# Calculated minimum direct gap and effective electron mass, crystals that contain strontium

The following table holds minimum direct gap and effective electron mass of 11 crystals that contain strontium, as computed with r2SCAN in the unnamed code. We take structures that were relaxed beforehand with PBEsol, not with the method of these calculations.

| crystal | minimum direct gap (eV) | electron mass (mₑ) |
|---|---|---|
| SrCaPt3O8 (R3m) | 1.3 | 1.58 |
| SrSc2ZrO6 (Pmc2_1) | 4.3 | 1.51 |
| SrSc2TiO6 (R32) | 2.7 | 1.21 |
| SrCaZr2O6 (I-42m) | 4.4 | 0.90 |
| Ba3SrTa2O9 (P-3m1) | 4.1 | 0.71 |
| SrSc2HfO6 (R32) | 3.5 | 0.56 |
| Sr2ClF3 (R3m) | 6.6 | 0.52 |
| Ba2SrF6 (P-3m1) | 7.5 | 0.51 |
| BaSrZrSnO6 (P4_2/m) | 4.8 | 0.50 |
| SrSc2SnO6 (R32) | 2.0 | 0.46 |
| Sr2ZnH6 (I4/mmm) | 3.1 | 0.43 |

In this table the minimum direct gap and the effective electron mass show no clear relation. Among these crystals, 8 contain oxygen. Their effective electron mass averages 0.93 mₑ, while the rest average 0.49 mₑ. Whether each of these crystals can actually be made does not follow from the calculations, and some are known only on paper.